## Calculated minimum direct gaps for crystals that contain strontium

Using SIESTA at the vdW-DF-cx level, we have calculated the minimum direct gaps of 15 crystals that contain strontium, and the table below sets them side by side. The geometries entering these calculations come from a prior relaxation with PBE. We should add that the mean atomic mass does not come from the calculations, since it is fixed by the chemical formula alone. We should keep in mind that such calculations say nothing about whether every one of these crystals can be made. Some of them are known only on paper.

```
crystal              structure  minimum direct gap (eV)  mean atomic mass (u)
Ba2SrTi3O9                Amm2                      2.6                  43.3
Sr4AlSbO8                 C2/m                      2.6                  44.8
Sr2MgNb2PbO9             P-3m1                      2.9                  49.1
Sr2HfTiO6               P4/mmm                      2.1                  49.8
SrSnO3        cubic perovskite                      1.5                  50.9
Ba2SrZr3O9                Amm2                      3.4                  52.0
Sr2ZrHfO6               P4/mmm                      3.7                  54.1
Sr2HfSnO6               P4/mmm                      2.6                  56.8
KSrHfBiO6                F-43m                      1.1                  61.0
SrHfO3        cubic perovskite                      4.0                  62.8
BaSrO2                    R-3m                      2.6                  64.2
BaSrHf2O6               P4/mmm                      3.8                  67.8
SrPbO3                    Imma                      0.5                  68.6
SrPbO3                  I4/mcm                      0.2                  68.6
Ba2SrHf3O9                Cmmm                      3.8                  69.4
```

The minimum direct gap ranges from 0.2 eV for SrPbO3 (I4/mcm) up to 4.0 eV for SrHfO3. Within this set of crystals, the minimum direct gap and the mean atomic mass vary without any clear connection between them. If we separate out the 3 crystals that contain lead, their mean minimum direct gap comes to 1.2 eV, compared with 2.8 eV for the others.